For 14 crystals that contain oxygen, the formation energy, density and effective electron mass were calculated with r2SCAN, using VASP, and are collected in the table.

```
crystal     structure  formation energy (eV/atom)  density (g/cm³)  electron mass (mₑ)
MgCdO2             Pm                       −2.00              5.0               0.251
SnO2             Fddd                       −1.39              3.6               0.375
Si2Sb2O7        Fd-3m                       −1.97              6.0               0.387
Sr2MgSn2O7    P-42_1m                       −2.38              4.6               0.419
ScTaN2O          Cmmm                       −2.13              5.5               0.433
LaCuTeO        P4/nmm                       −2.12              7.0               0.440
GaInCu2O4        P2/m                       −1.41              6.3               0.479
InPO4          P3_121                       −2.20              4.2               0.488
Y2O3             R-3c                       −3.89              5.1               0.533
BaZr2PbO6        Amm2                       −3.21              7.0               0.656
HfSiO4           P321                       −3.24              3.7               0.662
Ba3CaPd2O6         C2                       −2.24              6.4               0.680
La2ScAl3O9      P-3m1                       −3.51              5.8               0.900
Hf2WMoO10          Pm                       −2.79              7.4               0.980
```

The effective electron mass ranges from 0.251 mₑ for MgCdO2 to 0.980 mₑ for Hf2WMoO10. Where the formation energy is higher, the effective electron mass is usually smaller. An exception is seen for Hf2WMoO10 and Y2O3: Hf2WMoO10 has the higher formation energy of the two (−2.79 eV/atom against −3.89 eV/atom), yet its effective electron mass is larger (0.980 mₑ against 0.533 mₑ).